# Effective electron masses of crystals that contain gallium

For 6 crystals that contain gallium, the table gives the effective electron masses that LDA (VWN) calculations in FLEUR yield. A relaxation with PBE precedes these calculations and supplies the structures. We take the mean atomic mass from the chemical formula. No calculation is needed for it.

```
crystal,structure,mean atomic mass (u),electron mass (mₑ)
VGaO4,Cmmm,30.78,0.67
Li3Al2GaO6,C2/m,20.04,0.52
LaGaO3,Imma,51.33,0.41
YAlGaN3,P3m1,37.94,0.38
GaAlN2,P3m1,31.18,0.23
AlGa2As3,Imm2,65.20,0.03
```

When we move to crystals whose effective electron mass is larger, the mean atomic mass mostly becomes lower. The tendency does not hold for LaGaO3 and GaAlN2. Although LaGaO3 has a larger effective electron mass (0.41 mₑ against 0.23 mₑ), its mean atomic mass is higher than that of GaAlN2 (51.33 u against 31.18 u).

Splitting the table, we find a mean effective electron mass of 0.53 mₑ for the 3 crystals that contain oxygen and of 0.21 mₑ for all others. The effective electron mass ranges from 0.03 mₑ for AlGa2As3 to 0.67 mₑ for VGaO4.